Sheets that contain sulfur: effective hole mass and effective electron mass

Values of effective hole mass and effective electron mass for 8 sheets that contain sulfur follow. They were calculated with GLLB-SC in GPAW. All calculations used structures relaxed earlier with PBE+D3(BJ).

```
crystal,form,hole mass (mₑ),electron mass (mₑ)
PtSnSe2S2,2 layers,0.527,1.2
MoS2,single layer,0.565,0.5
GaS,single layer,4.091,0.6
WS2,2 layers,0.878,0.6
TiSn2S6,2 layers,0.375,0.9
HfS2,single layer,0.297,0.4
PtSnS4,single layer,0.526,0.5
Zr2PtSnS8,single layer,0.586,0.4
```

Effective hole mass and effective electron mass show no clear relation in this table. PtSnSe2S2 and PtSnS4 have nearly the same effective hole mass (0.527 mₑ and 0.526 mₑ) but a clearly different effective electron mass (1.2 mₑ and 0.5 mₑ).